The table lists formation energy and mean nearest-neighbour distance for 11 crystals that contain silicon, calculated with PBE in GPAW 26.7.0. Mean atomic mass: from the formula, not from the calculations.

```
crystal,structure,formation energy (eV/atom),mean atomic mass (u),mean nearest-neighbour distance (Å)
TiSi3C4,P-4m2,-0.139,22.52,1.92
Si5Sn,Amm2,0.098,43.19,2.40
CuAuSi4Sn4,C2,0.157,84.77,2.57
CoPd3Si3Ge,Pm,-0.481,66.88,2.40
SiGe2SnO8,Pmmm,-1.755,35.00,1.88
Ti3Co3Si2Ge,P-62m,-0.710,49.91,2.42
Si3Ge2PbC6,P31m,0.327,42.40,1.95
Pt5IrSiGe2,Pm,-0.374,149.00,2.46
SiGeSn2,Pmm2,0.115,84.53,2.59
Si3Ge7,R3m,0.021,59.27,2.44
HfSiGe2O8,P2,-2.222,39.99,1.85
```

Crystals with a larger mean nearest-neighbour distance mostly have a higher mean atomic mass as well. Against the tendency: mean nearest-neighbour distance 1.92 Å for TiSi3C4 and 1.85 Å for HfSiGe2O8, mean atomic mass 22.52 u and 39.99 u. The mean atomic mass of TiSi3C4 is thus lower despite its larger mean nearest-neighbour distance.

Likewise, SiGeSn2 has a larger mean nearest-neighbour distance than Pt5IrSiGe2 (2.59 Å against 2.46 Å) and still a lower mean atomic mass (84.53 u against 149.00 u). Although Pt5IrSiGe2 and Si3Ge7 are nearly equal in mean nearest-neighbour distance, at 2.46 Å and 2.44 Å, their mean atomic mass differs clearly, at 149.00 u and 59.27 u.

Synthesizability is not addressed here. Some of the crystals are known only on paper.